For 10 sulfur-doped crystals, we calculated the distance to the site's neighbours and substitution energy with PET-OMAD-S as implemented in UPET.

```
crystal  crystal structure                                                               defect  mean distance to neighbours (Å)  substitution energy (eV)
Re2C              P6_3/mmc                                            S-doped, cell of 24 atoms                           2.2591                     0.931
TiN                 I4/mmm  S-doped, −0.75% biaxial strain in the (001) plane, cell of 32 atoms                           2.2820                     3.219
Hf3TiN4               R-3m                                            S-doped, cell of 32 atoms                           2.4301                     3.009
Ga2AsP                 R3m                                            S-doped, cell of 28 atoms                           2.4342                    −0.573
ZrHfCN                P3m1                                            S-doped, cell of 36 atoms                           2.4454                     1.354
Ga2SbAs                R3m                                            S-doped, cell of 28 atoms                           2.5223                    −0.182
HgSe           zinc blende                                            S-doped, cell of 54 atoms                           2.5601                     0.055
In2SbP                 R3m                                            S-doped, cell of 28 atoms                           2.7104                    −0.523
MgZrSb2               R-3m                                            S-doped, cell of 28 atoms                           2.7123                    −1.842
InAs             rock salt                                            S-doped, cell of 32 atoms                           2.8069                    −1.089
```

- S-doped TiN shows the highest substitution energy, 3.219 eV. At the other end, S-doped MgZrSb2 has the lowest substitution energy, −1.842 eV.
- There is a tendency for the distance to the site's neighbours to be smaller where the substitution energy is higher.
- A departure from this pattern appears for S-doped HgSe and S-doped Ga2AsP. The substitution energy is higher for S-doped HgSe (0.055 eV) than for S-doped Ga2AsP (−0.573 eV), yet the distance to the site's neighbours is larger for S-doped HgSe (2.5601 Å) than for S-doped Ga2AsP (2.4342 Å).
- S-doped Hf3TiN4 and S-doped Re2C likewise run against the tendency. With 3.009 eV, S-doped Hf3TiN4 has a higher substitution energy than S-doped Re2C, which has 0.931 eV. Nevertheless, the distance to the site's neighbours of S-doped Hf3TiN4 is larger: 2.4301 Å versus 2.2591 Å.

Each defect is neutral. The reported energies correspond to exchange of atoms with the pure elements.